Using UPET at the PET-OMat-S level, we obtain the mean nearest-neighbour distance, formation energy and density for 15 crystals that contain copper. The table below summarizes them. Unlike the other columns, the mean atomic mass requires no calculation, since the formula determines it.

```
crystal             mean nearest-neighbour distance (Å)  mean atomic mass (u)  formation energy (eV/atom)  density (g/cm³)
CuRu3 (Cu3Au type)                                 2.67                  91.7                       0.360           11.287
CoCu3Ag (Imm2)                                     2.54                  71.5                       0.201            9.211
Cu2AgSn (Ama2)                                     2.68                  88.4                       0.046            9.018
InNiCu (P6_3/mmc)                                  2.57                  79.0                       0.028            8.988
Cu3Sn (P6_3/mmc)                                   2.64                  77.3                      −0.005            8.858
In2NiCu (C2/m)                                     2.63                  88.0                      −0.105            8.031
CrInFeCu (P4mm)                                    2.59                  71.6                       0.372            8.024
AlCu2Ag (P2/m)                                     2.67                  65.5                      −0.045            7.689
CuSe2 (Pa-3)                                       2.44                  73.8                      −0.085            6.317
Cu2GeTe3 (Imm2)                                    2.59                  97.1                      −0.103            5.854
SrCuSb (P6_3/mmc)                                  2.89                  91.0                      −0.689            5.724
CeYZn2Cu2P4 (Pc)                                   2.48                  61.1                      −0.774            5.566
Ti5Al4Cu (P4/mmm)                                  2.79                  41.1                      −0.345            4.306
ZnCu2GeS4 (I-42m)                                  2.30                  49.2                      −0.460            4.290
AlCuAsCl (R3m)                                     2.34                  50.2                      −0.489            3.724
```

Among these crystals, CuRu3 has the highest density, 11.287 g/cm³, and AlCuAsCl the lowest, 3.724 g/cm³. On the whole, the formation energy grows with the density, although the trend admits exceptions. Cu2AgSn and CrInFeCu depart from the trend. With a density of 9.018 g/cm³, Cu2AgSn exceeds CrInFeCu (8.024 g/cm³), yet the formation energy of Cu2AgSn, 0.046 eV/atom, is lower than that of CrInFeCu, 0.372 eV/atom. In2NiCu and AlCu2Ag form a further exception. In2NiCu has the higher density (8.031 g/cm³ against 7.689 g/cm³), but its formation energy of −0.105 eV/atom is lower than the −0.045 eV/atom of AlCu2Ag. A mean density of 5.240 g/cm³ characterizes the 3 crystals that contain aluminium, compared with 7.597 g/cm³ for the others. For In2NiCu the density is 8.031 g/cm³, for CrInFeCu it is 8.024 g/cm³, almost the same. The formation energy, in contrast, differs clearly: −0.105 eV/atom and 0.372 eV/atom.